**Results for films with (001) faces: calculated surface energy and minimum direct gap**

For each of 7 films with (001) faces, the surface energy and minimum direct gap given in the table were obtained from PBE calculations carried out with FLEUR.

```
crystal       crystal structure    film  surface energy (J/m²)  minimum direct gap (eV)
PbS(001)              rock salt   6.0 Å                  0.102                     1.66
AgCl(001)             rock salt  16.8 Å                  0.122                     2.22
RbF(001)              rock salt  17.2 Å                  0.147                     5.09
PbSe(001)             rock salt  12.4 Å                  0.154                     1.04
NaLuO2(001)            I4_1/amd   7.5 Å                  0.737                     2.82
MgO(001)              rock salt   4.2 Å                  0.880                     3.34
Sc2AlN3(001)               Immm   9.2 Å                  2.501                     0.96
```

Within this set, the surface energy offers no reliable guide to the minimum direct gap. Among the crystals in the table, RbF(001) has the largest minimum direct gap, at 5.09 eV, and Sc2AlN3(001) has the smallest minimum direct gap, at 0.96 eV.